# Results for crystals of space group R3m: band gaps

We calculated the band gaps of 16 crystals of space group R3m with LDA, using VASP, and collected the results in this table. The crystal structures were relaxed with PBEsol before these calculations. No calculation is needed for the mean atomic mass, since the formula fixes it.

```json
[
  {"crystal": "Cd4Te3Se", "mean atomic mass (u)": 114, "band gap (eV)": 0.175},
  {"crystal": "ZnCdTe2", "mean atomic mass (u)": 108, "band gap (eV)": 0.641},
  {"crystal": "AlBiSbAs", "mean atomic mass (u)": 108, "band gap (eV)": 0.000},
  {"crystal": "MnHgSeS", "mean atomic mass (u)": 92, "band gap (eV)": 0.000},
  {"crystal": "ZnCdSe2", "mean atomic mass (u)": 84, "band gap (eV)": 0.508},
  {"crystal": "GaIn3As2P2", "mean atomic mass (u)": 78, "band gap (eV)": 0.000},
  {"crystal": "ScAgSe2", "mean atomic mass (u)": 78, "band gap (eV)": 0.595},
  {"crystal": "Li2Ga2CdSn", "mean atomic mass (u)": 64, "band gap (eV)": 0.000},
  {"crystal": "HfTiCN", "mean atomic mass (u)": 63, "band gap (eV)": 0.000},
  {"crystal": "ScAgS2", "mean atomic mass (u)": 54, "band gap (eV)": 0.932},
  {"crystal": "LiCd5O3F5", "mean atomic mass (u)": 51, "band gap (eV)": 0.725},
  {"crystal": "ZnS", "mean atomic mass (u)": 49, "band gap (eV)": 2.027},
  {"crystal": "ScAgO2", "mean atomic mass (u)": 46, "band gap (eV)": 1.875},
  {"crystal": "LiZn5O3F5", "mean atomic mass (u)": 34, "band gap (eV)": 1.782},
  {"crystal": "ZnAl3GaCdO8", "mean atomic mass (u)": 33, "band gap (eV)": 2.877},
  {"crystal": "Si4GeC5", "mean atomic mass (u)": 25, "band gap (eV)": 1.166}
]
```

On the whole, a larger band gap goes along with a lower mean atomic mass in this table. Not every pair fits. The band gap of ZnCdTe2 is larger than that of HfTiCN (0.641 eV against 0.000 eV), and still the mean atomic mass of ZnCdTe2 is higher (108 u against 63 u).